The following table presents calculated values of the density and lattice parameter a for 9 crystals with the wurtzite structure. The calculations were performed in SevenNet 0.13.0 with SevenNet-l3i5+D3(BJ). The mean atomic mass listed in the table is not a result of the calculations but follows directly from the chemical formula.

| crystal | mean atomic mass (u) | density (g/cm³) | a (Å) |
|---|---|---|---|
| CuH | 32 | 7.033 | 2.8398 |
| InN | 64 | 6.775 | 3.5608 |
| InSb | 118 | 5.597 | 4.6253 |
| BeSe | 44 | 4.399 | 3.5987 |
| AlSb | 74 | 4.234 | 4.3408 |
| ZnS | 49 | 4.145 | 3.8001 |
| AlAs | 51 | 3.717 | 4.0046 |
| AlN | 20 | 3.270 | 3.1092 |
| AlP | 29 | 2.374 | 3.8504 |

As a general tendency, rather than a rule, the crystals with a larger lattice parameter a are also those with a higher mean atomic mass. Compared with InN, AlP has the larger lattice parameter a (3.8504 Å against 3.5608 Å) and nevertheless the lower mean atomic mass (29 u against 64 u), contrary to the tendency.